What follows is a set of 18 crystals that contain silver, with the product of resistivity and mean free path and minimum optical phonon frequency of each worked out by calculation with PBE in VASP.

| crystal | resistivity × mean free path (×10⁻¹⁶ Ω m²) | min. optical phonon at Γ (cm⁻¹) |
|---|---|---|
| Al3Ag (Cu3Au type) | 6.7 | 88 |
| Al2CuAg (Cm) | 8.3 | 97 |
| AlAgRhRu (F-43m) | 8.7 | 144 |
| Zn2AgAu (Heusler) | 8.7 | 89 |
| GaAg2Pt (F-43m) | 8.8 | 93 |
| Ta2Ag (CdI2 type) | 8.9 | -29 |
| AlCoAgIr (F-43m) | 9.1 | 130 |
| AlCoAgRu (F-43m) | 9.6 | 140 |
| Ag2AuSn (P3m1) | 9.6 | 32 |
| Mg2AgAu (Heusler) | 9.8 | 75 |
| Cd2AgAu (Heusler) | 9.8 | 75 |
| Cd2AgRh (Heusler) | 9.8 | 102 |
| Ag2PdSn (Heusler) | 10.6 | 92 |
| MgCd2Ag (Heusler) | 10.7 | 92 |
| AgAuSn2 (P-3m1) | 11.1 | 62 |
| LiAg2Ge (Heusler) | 12.5 | 88 |
| Al3NiAg (P3m1) | 15.7 | 120 |
| Sc2AlAg (F-43m) | 21.9 | 114 |

Knowing the minimum optical phonon frequency of a crystal in this table tells one little about its product of resistivity and mean free path. Of all the crystals here, AlAgRhRu has the highest minimum optical phonon frequency, at 144 cm⁻¹, and Ta2Ag the lowest minimum optical phonon frequency, at -29 cm⁻¹. A mean minimum optical phonon frequency of 119 cm⁻¹ for the 7 crystals that contain aluminium compares with 70 cm⁻¹ for all the others.

The phonon frequencies are tabulated below. By convention, imaginary frequencies are given as negative numbers, and any such value indicates that the structure is unstable in this arrangement. Not all of these crystals have necessarily been made, and calculations like these cannot show whether they can be. Some exist only in theory.